Films that contain silver: ionisation energy and minimum direct gap from calculation

This table reports the ionisation energy and minimum direct gap of 6 films that contain silver, calculated with HSE03 using VASP 6.6.1. Structural relaxation had been carried out separately with PBEsol, prior to the calculations reported here.

| crystal | crystal structure | film | ionisation energy (eV) | minimum direct gap (eV) |
|---|---|---|---|---|
| Ag6TeO6(11-20) | R-3 | 5.1 Å | 5.38 | 0.98 |
| AgHF2(11-20) | R-3m | 3.7 Å | 7.55 | 4.16 |
| Ag2Se(100) | P2_12_12_1 | 9.0 Å | 5.83 | 1.90 |
| AgCl(001) | rock salt | 5.4 Å | 6.49 | 3.53 |
| Li3Ag2I5(110) | – | 10 Å, Ag at the surface | 6.36 | 2.62 |
| TiAg4S4(100) | I-42m | 11.8 Å | 6.07 | 1.58 |

Crystals with a larger minimum direct gap tend to have a higher ionisation energy as well. This does not hold for Ag2Se(100) compared with TiAg4S4(100). With a larger minimum direct gap, 1.90 eV versus 1.58 eV, Ag2Se(100) nonetheless has a lower ionisation energy, 5.83 eV versus 6.07 eV. Across the table, the ionisation energy ranges from 5.38 eV for Ag6TeO6(11-20) to 7.55 eV for AgHF2(11-20).